### Calculated densities of states near the Fermi level for crystals of two elements

This table holds calculated densities of states near the Fermi level for 19 crystals of two elements. The method was LDA, and the program was VASP 6.6.1. All calculations use structures relaxed with r2SCAN. Unlike the other columns, mean atomic mass is taken from the formula, not calculated.

```
crystal    structure  DOS within 0.2 eV of the Fermi level (states/eV per atom)  mean atomic mass (u)
SiGe7             Cm                                                        0.0                    67
GeSn        wurtzite                                                        0.0                    96
GeSn     zinc blende                                                        0.1                    96
Ge5C            P3m1                                                        0.1                    63
GeSn            Pmna                                                        0.1                    96
AuO             C2/c                                                        0.2                   106
PdSn            Pnma                                                        0.2                   113
SrAl4         I4/mmm                                                        0.3                    39
Ni3Sn4          C2/m                                                        0.4                    93
Hf2Al3          Fdd2                                                        0.5                    88
Nb5Se4          I4/m                                                        0.6                    87
Ta2F            Fmmm                                                        0.6                   127
InPd5            R32                                                        0.9                   108
IrRu            R-3m                                                        0.9                   147
ZrCu              Cm                                                        1.0                    77
V5Al            Cmmm                                                        1.0                    47
AlCo2          P-3m1                                                        1.3                    48
Ni2Rh7         P-31m                                                        1.8                    93
Pd2Pt7         P-31m                                                        1.9                   175
```

The table shows no clear tendency connecting density of states near the Fermi level with mean atomic mass. For the 5 crystals that contain germanium, the density of states near the Fermi level averages 0.1 states/eV per atom. The remaining crystals average 0.8 states/eV per atom.